The data cover 10 crystals that contain aluminium. Their longitudinal speed of sound, transverse speed of sound and elastic constant C11 were computed in UPET at the PET-OMat-S level. These calculations do not tell whether each crystal can be made. A few of them have only been described on paper.

| crystal | longitudinal speed of sound (km/s) | transverse speed of sound (km/s) | C11 (GPa) |
|---|---|---|---|
| ScAl2 (cubic Laves) | 7.811 | 4.889 | 186.9 |
| Cr2AlN (P6_3/mmc) | 6.147 | 3.491 | 191.8 |
| Al3CuIr (P3m1) | 5.658 | 3.202 | 224.2 |
| Al4Co3Ni (R3) | 6.491 | 3.419 | 241.1 |
| MgMn6Al2GaAs3 (P-6m2) | 5.740 | 3.354 | 243.5 |
| AlFeBi2O6 (R-3) | 5.151 | 2.972 | 252.9 |
| AlCuPt2 (I4/mmm) | 4.518 | 2.259 | 267.4 |
| TaAlCoRu (P4mm) | 5.348 | 2.766 | 286.1 |
| BaHfAl2O6 (P4/mmm) | 6.862 | 3.982 | 301.9 |
| AlInB4N6 (P3m1) | 10.217 | 6.216 | 425.7 |

The highest longitudinal speed of sound in the table belongs to AlInB4N6, at 10.217 km/s. The lowest belongs to AlCuPt2, at 4.518 km/s. Crystals with a higher transverse speed of sound mostly have a higher longitudinal speed of sound as well. This is a tendency, and exceptions occur. Against the trend, the longitudinal speed of sound of Cr2AlN is lower than that of Al4Co3Ni, at 6.147 km/s against 6.491 km/s. This holds although the transverse speed of sound of Cr2AlN is higher, at 3.491 km/s against 3.419 km/s.